We calculated the density of states near the Fermi level and work function of 8 films with (110) faces that contain lithium at the PBE level with Quantum ESPRESSO. The values are listed in the table below. The crystal structures had previously been relaxed with PBEsol.

\begin{tabular}{lrrrr}
\hline
crystal & crystal structure & film & DOS within 0.2 eV of the Fermi level (states/eV per atom) & work function (eV) \\
\hline
Li5Cd2(110) & – & 11 Å, Cd at the surface & 0.52 & 3.838 \\
Li5Mg2(110) & – & 11 Å, Mg at the surface & 0.54 & 3.525 \\
NaLi(110) & – & 10 Å, Na at the surface & 0.49 & 3.116 \\
Li5Sc2(110) & – & 11 Å, Sc at the surface & 1.20 & 3.099 \\
LiAg(110) & – & 10 Å, Ag at the surface & 0.33 & 3.915 \\
LiInAgPd(110) & F-43m & 9.0 Å & 0.45 & 4.192 \\
LiPb(110) & – & 10 Å, Pb at the surface & 0.47 & 4.032 \\
Li(110) & – & 11 Å, Li at the surface & 0.52 & 2.959 \\
\hline
\end{tabular}

LiInAgPd(110) shows the largest work function of all entries, 4.192 eV. At the other end of the range lies Li(110), with 2.959 eV. The density of states near the Fermi level and the work function are inversely correlated in this set: a higher density of states near the Fermi level is mostly accompanied by a smaller work function. A comparison of Li5Cd2(110) and NaLi(110) runs against this tendency. Li5Cd2(110) has the higher density of states near the Fermi level of the two (0.52 states/eV per atom against 0.49 states/eV per atom), while its work function (3.838 eV) is larger than that of NaLi(110) (3.116 eV).